## Calculated surface energy, density of states near the Fermi level and mean nearest-neighbour distance of films with (110) faces that contain tungsten

Below are the surface energy, density of states near the Fermi level and mean nearest-neighbour distance for 6 films with (110) faces that contain tungsten. I obtained every value from PBE calculations run in GPAW.

```
crystal      crystal structure    film  surface energy (J/m²)  DOS within 0.2 eV of the Fermi level (states/eV per atom)  mean nearest-neighbour distance (Å)
Al4W(110)                 I4/m  13.9 Å                    1.6                                                        0.6                                2.675
CoNiW2(110)               Pmmm  10.9 Å                    2.6                                                        0.9                                2.581
Nb3W(110)                Fm-3m   4.6 Å                    2.4                                                        1.4                                2.659
W(110)                     bcc   6.8 Å                    3.4                                                        0.9                                2.700
WMoN2(110)                I4mm   6.0 Å                    1.7                                                        0.3                                2.015
HfWTe8(110)               P422  18.7 Å                    0.1                                                        0.3                                2.838
```

Broadly, a crystal with a higher density of states near the Fermi level also has a higher surface energy in these results. The trend fails for Nb3W(110) and W(110). Nb3W(110) leads in density of states near the Fermi level, 1.4 states/eV per atom to 0.9 states/eV per atom, and yet its surface energy of 2.4 J/m² is lower than the 3.4 J/m² of W(110).